## Lattice parameter a, lattice parameter b and density for a set of crystals of space group Pmmm that contain selenium

Using PBEsol in GPAW, we obtained the lattice parameter a, lattice parameter b and density of 11 crystals of space group Pmmm that contain selenium. The table shows them.

<table>
<tr><th>crystal</th><th>a (Å)</th><th>b (Å)</th><th>density (g/cm³)</th></tr>
<tr><td>Na6SeC</td><td>4.91</td><td>5.3354</td><td>1.70</td></tr>
<tr><td>Sc2ZrAs2SeS</td><td>5.25</td><td>5.2729</td><td>4.93</td></tr>
<tr><td>Ge4SeS3</td><td>3.81</td><td>5.3928</td><td>4.94</td></tr>
<tr><td>Ge4TeSeS2</td><td>3.92</td><td>5.5639</td><td>5.45</td></tr>
<tr><td>NaSc2AgTeSe3</td><td>5.54</td><td>5.5982</td><td>5.55</td></tr>
<tr><td>Sn4SeS3</td><td>4.09</td><td>5.7945</td><td>5.56</td></tr>
<tr><td>Sn4TeSe2S</td><td>4.21</td><td>6.0111</td><td>6.19</td></tr>
<tr><td>Pb4SeS3</td><td>4.20</td><td>5.9506</td><td>7.93</td></tr>
<tr><td>CdPb3Te3Se</td><td>4.40</td><td>6.2926</td><td>8.19</td></tr>
<tr><td>Hg4SeS3</td><td>3.89</td><td>5.5628</td><td>9.62</td></tr>
<tr><td>Hg4TeSeS2</td><td>4.00</td><td>5.6898</td><td>9.75</td></tr>
</table>

The highest density in the table belongs to Hg4TeSeS2 (9.75 g/cm³). The lowest density belongs to Na6SeC (1.70 g/cm³). A trend links the two properties. When the lattice parameter b is larger, the density is usually higher as well. An exception is Sn4SeS3. Its lattice parameter b of 5.7945 Å is larger than the 5.5628 Å of Hg4SeS3. Its density of 5.56 g/cm³ is lower than the 9.62 g/cm³ of Hg4SeS3. Another exception involves Sn4TeSe2S and Hg4TeSeS2. Sn4TeSe2S has the larger lattice parameter b, with 6.0111 Å compared with 5.6898 Å for Hg4TeSeS2. Even so, its density of 6.19 g/cm³ is lower than the 9.75 g/cm³ of Hg4TeSeS2. Consider Ge4SeS3 4.94 g/cm³, Sn4SeS3 5.56 g/cm³, Pb4SeS3 7.93 g/cm³. Here one element is replaced by the next one down its group. Each step raises the density.